Crystals that contain sulfur: calculated effective electron mass, minimum optical phonon frequency, effective hole mass and maximum zone-centre phonon frequency without LO shift

Here we gather the calculated effective electron mass, minimum optical phonon frequency, effective hole mass and maximum zone-centre phonon frequency without LO shift of 10 crystals that contain sulfur. Every value was obtained with rev-vdW-DF2 using VASP.

```
crystal	structure	electron mass (mₑ)	min. optical phonon at Γ (cm⁻¹)	hole mass (mₑ)	max. phonon at Γ, no LO shift (cm⁻¹)
MgPbS2	R3m	0.5	28.47	0.75	329.76
ZnHgS2	P-3m1	0.1	18.59	0.17	249.01
GaInS2	R3m	0.2	58.39	0.28	318.25
MoSeS	P6_3mc	0.6	28.29	0.86	429.65
SnS2	P6_3mc	0.4	28.74	1.06	344.00
WMoSe2S2	P-6m2	0.6	25.87	0.81	416.91
GeSnTeS	R3m	0.3	64.95	0.15	195.48
Mg2In2Te2S3	P-3m1	0.3	19.99	0.25	369.72
Ga2SeS	R3m	0.1	62.95	0.30	326.78
Mg2Al2Te2S3	P-3m1	0.3	31.90	0.34	548.30
```

The two ends of the table in maximum zone-centre phonon frequency without LO shift are Mg2Al2Te2S3, with 548.30 cm⁻¹, and GeSnTeS, with 195.48 cm⁻¹, the former having the highest maximum zone-centre phonon frequency without LO shift and the latter the lowest maximum zone-centre phonon frequency without LO shift. Crystals with a higher maximum zone-centre phonon frequency without LO shift tend to have a larger effective hole mass as well, although this is a tendency rather than a strict rule. Compare Mg2Al2Te2S3 with SnS2: Mg2Al2Te2S3 has the higher maximum zone-centre phonon frequency without LO shift, 548.30 cm⁻¹ against 344.00 cm⁻¹, while its effective hole mass of 0.34 mₑ is smaller than the 1.06 mₑ of SnS2. Among the crystals in the table, 3 contain magnesium. Their mean maximum zone-centre phonon frequency without LO shift is 415.93 cm⁻¹, whereas the mean for the others is 325.73 cm⁻¹. MgPbS2 and Ga2SeS have nearly the same maximum zone-centre phonon frequency without LO shift, 329.76 cm⁻¹ and 326.78 cm⁻¹, yet their effective hole mass differs clearly, at 0.75 mₑ and 0.30 mₑ respectively.